The following table gives 18 point defects in crystals that contain tantalum together with their density of states near the Fermi level and substitution energy, as obtained from PBEsol calculations run in the unnamed plane-wave code.

| crystal | crystal structure | defect | DOS within 0.4 eV of the Fermi level (states/eV per atom) | substitution energy (eV) |
|---|---|---|---|---|
| TaNbAl6 | Cmmm | W-doped, −0.75% biaxial strain in the (010) plane, cell of 32 atoms | 0.18 | 1.17 |
| Ta4N5 | I4/m | O-doped, cell of 36 atoms | 0.21 | −1.30 |
| TaNbAsP | Imm2 | Ge-doped, cell of 36 atoms | 0.25 | 0.98 |
| Ta2W2CN3 | P3m1 | Se-doped, cell of 32 atoms | 0.28 | 4.76 |
| Hf2Ta3NbC6 | Pm | F-doped, cell of 24 atoms | 0.29 | −1.63 |
| Zr2TaSiC4 | P3m1 | Ga-doped, cell of 32 atoms | 0.29 | 0.32 |
| ZrTa2C3 | P-3m1 | Ti-doped, cell of 24 atoms | 0.31 | 0.22 |
| Ti4TaAl2C3 | R3m | B-doped, cell of 40 atoms | 0.36 | 1.49 |
| TaNbC2 | R-3m | Mn-doped, cell of 28 atoms | 0.38 | 2.49 |
| Ta2GaC | P6_3/mmc | Si-doped, cell of 32 atoms | 0.39 | 3.93 |
| TaVC2 | R-3m | Zr-doped, cell of 28 atoms | 0.42 | −0.25 |
| TaNbMo4P6 | Cm | Sb-doped, cell of 24 atoms | 0.43 | 2.65 |
| Ta2Ni3 | P4/nmm | Nb-doped, cell of 40 atoms | 0.53 | 0.25 |
| TaCo3Ni3Mo | Amm2 | V-doped, cell of 32 atoms | 0.81 | 0.48 |
| TaCo3 | Cu3Au type | Cu-doped, cell of 32 atoms | 1.04 | 0.53 |
| Ta3Au | Pm-3n | Cu-doped, cell of 32 atoms | 1.07 | 0.56 |
| TaCo4Ir | F-43m | Fe-doped, cell of 24 atoms | 1.30 | −0.15 |
| TaV2 | cubic Laves | Ti-doped, cell of 24 atoms | 1.32 | 0.61 |

The substitution energy and the density of states near the Fermi level seem to vary independently in this set of crystals, with no clear pattern linking them.

The defect energies in this report are for neutral defects, with atoms exchanged with the pure elements.